### Computed band gaps for crystals that contain arsenic

We calculate band gaps for 10 crystals that contain arsenic with PBEsol, running ABINIT, and list the results below. We take structures that were relaxed beforehand with PBE, not with the method of these calculations. Unlike the other columns, the mean atomic mass is read off the formula rather than computed.

| crystal | structure | band gap (eV) | mean atomic mass (u) |
|---|---|---|---|
| GaInAs2 | P3m1 | 0.00 | 83.60 |
| Al4Sb2AsP | P-42m | 0.56 | 57.17 |
| Ga8AsP7 | F-43m | 1.25 | 53.10 |
| Al4SbAs2P | P-42m | 0.53 | 51.31 |
| Al2AsP | P3m1 | 1.62 | 39.96 |
| In4BAsP4 | Imm2 | 0.00 | 66.89 |
| AlGa2As3 | P3m1 | 0.44 | 65.20 |
| GaInSbAs | P3m1 | 0.00 | 95.31 |
| KAs4ClO6 | P6/mmm | 2.99 | 39.19 |
| Al3AsP2 | Pmn2_1 | 1.19 | 36.30 |

Al2AsP matches KAs4ClO6 closely in mean atomic mass (39.96 u against 39.19 u) but not in band gap, where it has 1.62 eV against 2.99 eV. The mean atomic mass and the band gap tend to move in opposite directions: a higher mean atomic mass usually comes with a smaller band gap. Not every pair follows the pattern. For Al2AsP and Al3AsP2, the mean atomic masses are 39.96 u and 36.30 u, so Al2AsP has the higher mean atomic mass, yet the band gaps are 1.62 eV and 1.19 eV, and the band gap of Al2AsP is the larger one. We split the table: 3 crystals contain indium and average 0.00 eV for the band gap, the remaining ones 1.23 eV.